# Results for crystals with the wurtzite structure: Fermi velocity and density of states near the Fermi level

The table below lists the Fermi velocity and density of states near the Fermi level of 6 crystals with the wurtzite structure, calculated with PBE in GPAW 26.7.0. Note the two steps: the structures were relaxed with r2SCAN, and the properties were calculated afterwards with a different method. Keep in mind that the mean atomic mass is given by the formula. It is not an output of the calculations.

| crystal | mean atomic mass (u) | mean Fermi velocity (×10⁵ m/s) | DOS within 0.2 eV of the Fermi level (states/eV per atom) |
|---|---|---|---|
| WC | 97.9 | 3.4 | 0.246 |
| NbN | 53.5 | 3.1 | 0.292 |
| PtSi | 111.6 | 9.3 | 0.328 |
| WP | 107.4 | 4.5 | 0.628 |
| WN | 98.9 | 4.0 | 0.687 |
| WAs | 129.4 | 3.6 | 0.915 |

With 9.3 ×10⁵ m/s, the Fermi velocity of PtSi is the highest in this table. The Fermi velocity of NbN, 3.1 ×10⁵ m/s, is the lowest. Crystals with a higher mean atomic mass tend to have a higher Fermi velocity as well. One exception is WAs, whose mean atomic mass of 129.4 u is higher than the 107.4 u of WP, whilst its Fermi velocity, 3.6 ×10⁵ m/s, is lower than 4.5 ×10⁵ m/s. The series WN 4.0 ×10⁵ m/s, WP 4.5 ×10⁵ m/s, WAs 3.6 ×10⁵ m/s replaces one element by the next one down its group, yet the Fermi velocity goes up at some steps and down at others.